For 12 films with (11-20) faces we collect here the surface energy and mean nearest-neighbour distance, obtained from calculations with PET-OMAD-S in UPET.

| crystal | crystal structure | film | surface energy (J/m²) | mean nearest-neighbour distance (Å) |
|---|---|---|---|---|
| Hg2TeSe(11-20) | P3m1 | 4.4 Å | 0.12 | 2.612 |
| LuYO3(11-20) | P-3m1 | 3.6 Å | 1.11 | 2.100 |
| GaCuSeS(11-20) | P3m1 | 7.9 Å | 0.18 | 2.293 |
| ScAlAs2(11-20) | R-3m | 3.8 Å | 0.77 | 2.476 |
| InP(11-20) | wurtzite | 6.3 Å | 0.67 | 2.521 |
| InAuTe2(11-20) | R3m | 6.9 Å | 0.21 | 2.710 |
| MgS2(11-20) | R-3m | 7.9 Å | 0.63 | 2.230 |
| VGaC2(11-20) | P6_3mc | 8.2 Å | 1.97 | 1.879 |
| Al3InN4(11-20) | P3m1 | 4.8 Å | 1.92 | 1.866 |
| TiMoN2(11-20) | P-6m2 | 8.5 Å | 2.78 | 2.059 |
| Al2PN(11-20) | R3m | 3.4 Å | 0.55 | 1.928 |
| Si3C(11-20) | R3m | 10.2 Å | 0.92 | 1.999 |

The surface energy spans a range from 0.12 J/m² for Hg2TeSe(11-20) to 2.78 J/m² for TiMoN2(11-20). There is a general tendency for the surface energy to be lower where the mean nearest-neighbour distance is larger.

Compare LuYO3(11-20) with Al2PN(11-20). Although LuYO3(11-20) has the larger mean nearest-neighbour distance (2.100 Å versus 1.928 Å), its surface energy of 1.11 J/m² is higher than that of Al2PN(11-20), which is 0.55 J/m². The 3 crystals that contain nitrogen have a mean surface energy of 1.75 J/m², the others one of 0.73 J/m².